# Results for crystals that contain gallium: mean nearest-neighbour distance, density and density of states near the Fermi level

The table lists the mean nearest-neighbour distance, density and density of states near the Fermi level of 9 crystals that contain gallium, as calculated with PBE in SIESTA. The mean atomic mass was obtained from the formula, not from the calculations.

| crystal | structure | mean nearest-neighbour distance (Å) | density (g/cm³) | mean atomic mass (u) | DOS within 0.2 eV of the Fermi level (states/eV per atom) |
|---|---|---|---|---|---|
| SrZrGa2Pb2 | Amm2 | 2.9678 | 7.358 | 122.1 | 0.52 |
| Na6ZnGa2 | C2/m | 2.9224 | 2.342 | 38.1 | 0.40 |
| Mg4GaRe | F-43m | 2.8549 | 5.203 | 58.9 | 1.00 |
| CaGa2 | P6_3/mmc | 2.7962 | 4.591 | 59.8 | 0.13 |
| Zn4GaAgOs2 | R-3m | 2.6339 | 11.695 | 102.4 | 0.36 |
| GaSi | I-4m2 | 2.6187 | 4.663 | 48.9 | 0.46 |
| GaInBAs3 | P3m1 | 2.3397 | 5.145 | 70.0 | 0.04 |
| Ga3AsN2 | I-4m2 | 2.1077 | 5.598 | 52.0 | 0.09 |
| Ga2PN | P3m1 | 2.1029 | 4.660 | 46.1 | 0.08 |

Where the mean nearest-neighbour distance is larger, the density of states near the Fermi level is usually higher too. Not all crystals follow this pattern. For CaGa2, the mean nearest-neighbour distance is 2.7962 Å and thus larger than the 2.6187 Å of GaSi, while the density of states near the Fermi level of CaGa2 (0.13 states/eV per atom) is lower than that of GaSi (0.46 states/eV per atom). Of the listed crystals, SrZrGa2Pb2 has the largest mean nearest-neighbour distance, at 2.9678 Å, and Ga2PN the smallest, at 2.1029 Å.